### Table of effective hole mass, minimum direct gap and effective electron mass for crystals that contain phosphorus

This table holds calculated effective hole mass, minimum direct gap and effective electron mass for 9 crystals that contain phosphorus. The calculations used rSCAN and were run in VASP. The crystal structures used here had been relaxed beforehand with PBEsol. The mean atomic mass column is derived from the formulas, not from the calculations.

```
crystal    structure  hole mass (mₑ)  minimum direct gap (eV)  electron mass (mₑ)  mean atomic mass (u)
Al2BAsP2        P3m1           0.289                      1.5               0.349                 33.61
AlGa2P2N          Cm           0.483                      0.8               0.164                 40.40
Al2GaAsP2       P3m1           0.240                      2.1               0.339                 43.43
Al2InAsP2       P3m1           0.264                      1.6               0.344                 50.94
Ga2AsP            Cm           0.218                      1.4               0.168                 61.34
AlGaSbP          R3m           0.170                      0.8               0.314                 62.36
Ga2InAs2P       Imm2           0.127                      0.8               0.058                 72.51
AlGa2Sb2P      I-4m2           0.151                      0.9               0.195                 73.49
AlIn2Sb2P      I-4m2           0.125                      0.6               0.063                 88.52
```

Of the crystals in the table, Al2BAsP2 has the largest effective electron mass, at 0.349 mₑ, and Ga2InAs2P has the smallest effective electron mass, at 0.058 mₑ. Crystals with a larger effective electron mass mostly have a larger minimum direct gap as well. The tendency does not hold for Al2BAsP2 and Al2GaAsP2. With 0.349 mₑ against 0.339 mₑ, Al2BAsP2 has the larger effective electron mass, but its minimum direct gap, 1.5 eV, is smaller than that of Al2GaAsP2, 2.1 eV.